Calculated formation energy, volume per atom and band gap for crystals of space group R-3m

Listed below are 8 crystals of space group R-3m with their formation energy, volume per atom and band gap, as calculated with rev-vdW-DF2 in VASP.

| crystal | formation energy (eV/atom) | volume per atom (Å³) | band gap (eV) |
|---|---|---|---|
| Hf2CdGeCl12 | -1.5703 | 34.67 | 3.45 |
| Pb4Sb2Te2S5 | -0.4925 | 27.77 | 0.21 |
| Pb4As2Te2S5 | -0.4295 | 26.11 | 0.19 |
| PdBr2 | -0.3849 | 23.77 | 0.00 |
| GePb | 0.1770 | 27.54 | 0.00 |
| InPbS | -0.2380 | 29.13 | 0.00 |
| InPbSe | -0.1069 | 33.43 | 0.00 |
| InPbTe | -0.0267 | 38.32 | 0.00 |

InPbTe showed the largest volume per atom in the table (38.32 Å³), while the smallest volume per atom, 23.77 Å³, was found for PdBr2. The formation energy and the volume per atom showed no evident connection among these crystals.